Computed density and lattice parameter a for crystals of space group P4/mmm that contain platinum

Calculations with CHGNet 0.3.0 in the chgnet package have now been completed for 11 crystals of space group P4/mmm that contain platinum, and the table presents the resulting density and lattice parameter a. The mean atomic mass listed in the table is not a result of the calculations but follows directly from the chemical formula.

| crystal | density (g/cm³) | mean atomic mass (u) | a (Å) |
|---|---|---|---|
| MnFePt6 | 17.75 | 160.2 | 3.910 |
| Al2CoPt | 9.71 | 77.0 | 2.954 |
| Al2NiPt | 9.54 | 76.9 | 2.975 |
| FeNi9Pt2 | 11.49 | 81.2 | 3.621 |
| PdPt | 16.09 | 150.8 | 2.760 |
| NiPt | 15.80 | 126.9 | 2.710 |
| Be2PtRu | 11.73 | 78.5 | 2.807 |
| FePt3 | 18.05 | 160.3 | 3.893 |
| AuPt | 19.23 | 196.0 | 2.797 |
| PtRh | 16.56 | 149.0 | 2.767 |
| CuPt | 15.43 | 129.3 | 2.716 |

The values of mean atomic mass and lattice parameter a do not appear to be related in any systematic way here.